## Calculated mean nearest-neighbour distance, formation energy and density of states near the Fermi level of crystals of space group Amm2

We look at the mean nearest-neighbour distance, formation energy and density of states near the Fermi level of 11 crystals of space group Amm2. The numbers are calculated, not measured. The method is PBEsol, and the program is VASP.

```
crystal      mean nearest-neighbour distance (Å)  formation energy (eV/atom)  DOS within 0.2 eV of the Fermi level (states/eV per atom)
CoRu7                                     2.5837                      0.0397                                                      0.948
Au2GeCO                                   2.0200                      0.3861                                                      0.274
TaNb4P5                                   2.5218                     -1.0770                                                      0.227
ScTiBi2O6                                 1.9831                     -2.2498                                                      0.319
SrRu2PbO6                                 2.0902                     -1.4710                                                      0.593
SrCdSn2                                   3.0708                     -0.2835                                                      0.379
TaWSi3Ge                                  2.6490                     -0.3774                                                      0.245
Al2B2SbN3                                 1.6617                     -0.2625                                                      0.172
ZrNbSi4                                   2.5392                     -0.6175                                                      0.446
Ta2Ru3MoSi3                               2.4849                     -0.5835                                                      0.668
Ta2NbP3                                   2.5201                     -1.0405                                                      0.165
```

For these crystals, the mean nearest-neighbour distance and the density of states near the Fermi level appear unrelated. SrCdSn2 has the largest mean nearest-neighbour distance here, 3.0708 Å. Al2B2SbN3 has the smallest, 1.6617 Å. For Ta2Ru3MoSi3 and Ta2NbP3, the mean nearest-neighbour distance nearly matches, at 2.4849 Å and 2.5201 Å. The density of states near the Fermi level clearly does not, at 0.668 states/eV per atom and 0.165 states/eV per atom.